The following table presents calculated values of the mean nearest-neighbour distance and band gap for 6 single layers. The calculations were performed in SIESTA 5.4.2 with WC.

```
crystal	mean nearest-neighbour distance (Å)	band gap (eV)
CdCu3O4	1.940	0.000
Ga8Te3SeS4	2.432	1.695
TaWSe2S2	2.482	0.000
Ga2TeS	2.445	1.780
Zn3CdO4	1.983	1.304
W2Se3S	2.478	1.685
```

No clear connection between the band gap and the mean nearest-neighbour distance can be discerned in these data.